Computed elastic constant C44, elastic constant C11 and volume per atom of selected crystals that contain calcium

The table below lists the elastic constant C44, elastic constant C11 and volume per atom of 12 crystals that contain calcium. All values were calculated with r2SCAN in VASP.

```
crystal,C44 (GPa),C11 (GPa),volume per atom (Å³)
CaWO3 (cubic perovskite),22.98,427.40,12.32
CaGeO3 (cubic perovskite),151.50,363.89,10.45
CaCd3 (Cu3Au type),25.85,53.02,24.56
CaTiO3 (cubic perovskite),106.76,369.54,11.49
Ca3GeO (Pm-3m),53.88,141.25,20.98
BaCaNb2O6 (Fm-3m),66.97,359.30,13.30
KCaF3 (cubic perovskite),17.26,128.83,17.28
Ca4Bi2O (I4/mmm),28.41,102.63,26.55
CaMg2Sb2 (P-3m1),30.26,86.74,28.53
CaHgO2 (R-3m),2.10,97.99,17.46
CaNi2 (cubic Laves),49.88,148.75,15.05
BaCaZr2O6 (P4/mmm),60.51,332.31,14.39
```

Among the crystals in the table, CaMg2Sb2 has the largest volume per atom (28.53 Å³) and CaGeO3 has the smallest volume per atom (10.45 Å³). Looking down the table, one sees that the volume per atom mostly runs opposite to the elastic constant C11: crystals with a higher elastic constant C11 usually have a smaller volume per atom. CaWO3 is an exception to this trend: its elastic constant C11 is higher than that of CaGeO3 (427.40 GPa against 363.89 GPa), yet its volume per atom is larger (12.32 Å³ against 10.45 Å³). The 8 crystals that contain oxygen have a mean volume per atom of 15.87 Å³, compared with 21.36 Å³ for the remaining crystals.